Density of states near the Fermi level, surface energy and work function across films that contain silicon

Here are 15 films that contain silicon with their density of states near the Fermi level, surface energy and work function. These values come from PBE calculations run in Quantum ESPRESSO 7.5.

| crystal | crystal structure | film | DOS within 0.2 eV of the Fermi level (states/eV per atom) | surface energy (J/m²) | work function (eV) |
|---|---|---|---|---|---|
| NiIrSi2(100) | Pmn2_1 | 12.2 Å | 0.3 | 1.967 | 4.849 |
| TiSi(010) | Cmmm | 16.8 Å | 0.7 | 1.159 | 3.577 |
| Ta2NbSi6(001) | C222 | 19.8 Å | 0.6 | 2.406 | 4.187 |
| Ba3Al3SiGe2(10-10) | R32 | 8.7 Å | 0.6 | 0.734 | 3.286 |
| TaNiSi2(100) | Pmn2_1 | 6.1 Å | 0.6 | 1.194 | 4.454 |
| CoSi2(11-20) | CdI2 type | 5.6 Å | 0.8 | 1.390 | 4.676 |
| NiSi(010) | Pnma | 5.1 Å | 0.4 | 1.796 | 4.621 |
| SiC(001) | rock salt | 12.2 Å | 0.2 | 1.287 | 4.585 |
| HfMoSi(001) | Pnma | 8.2 Å | 0.6 | 2.412 | 4.272 |
| CaAlSi(11-20) | P-6m2 | 8.4 Å | 0.5 | 1.008 | 4.123 |
| Ni2PtSi6(11-20) | P-3m1 | 7.9 Å | 0.3 | 0.975 | 4.702 |
| BaScSiGe(010) | Amm2 | 4.3 Å | 1.3 | 1.015 | 3.142 |
| Ni3Pd2PtSi3(010) | Amm2 | 21.3 Å | 0.3 | 1.653 | 4.732 |
| W2MoSi6(001) | Fmmm | 13.7 Å | 0.4 | 2.289 | 4.308 |
| PdSi(010) | Pnma | 8.7 Å | 0.4 | 1.322 | 4.670 |

There is a general tendency for the work function to be smaller when the density of states near the Fermi level is higher, but it is a tendency, not a strict rule. CoSi2(11-20) and CaAlSi(11-20) go against the trend. The density of states near the Fermi level is higher for CoSi2(11-20) (0.8 states/eV per atom versus 0.5 states/eV per atom), but the work function of CoSi2(11-20) (4.676 eV) is larger than that of CaAlSi(11-20) (4.123 eV).

The work function ranges from 3.142 eV for BaScSiGe(010) up to 4.849 eV for NiIrSi2(100). Splitting the table helps here: 5 crystals contain nickel, with a mean work function of 4.672 eV, while the others average 4.083 eV.